The values in the following table are lattice parameter c and lattice parameter b for 8 crystals of space group P1 that contain sulfur, all computed with r2SCAN+rVV10 in VASP.

```
crystal     c (Å)   b (Å)
Ge4Sn4Se7S  11.22  7.8767
Ge4Sn4SeS7  10.93  7.5907
Ge2SeS      10.79  7.4157
Sn8Se7S      8.33  7.6260
Sn8Se5S3     8.23  7.5876
Sn4SeS3      8.07  7.5072
Re2S4Cl5     7.90  6.2149
W3Te4S2      7.27  5.9095
```

The largest lattice parameter c in the table belongs to Ge4Sn4Se7S (11.22 Å), the smallest to W3Te4S2 (7.27 Å). On the whole, the lattice parameter c rises with the lattice parameter b: where the lattice parameter b is larger, the lattice parameter c is mostly larger too. Sn8Se5S3 and Ge2SeS go against this tendency. Sn8Se5S3 has the larger lattice parameter b (7.5876 Å against 7.4157 Å), yet its lattice parameter c is smaller (8.23 Å against 10.79 Å). Although Ge4Sn4SeS7 and Sn8Se5S3 share nearly the same lattice parameter b (7.5907 Å, 7.5876 Å), they differ clearly in lattice parameter c (10.93 Å, 8.23 Å). The 3 crystals that contain germanium have a mean lattice parameter c of 10.98 Å, the others one of 7.96 Å.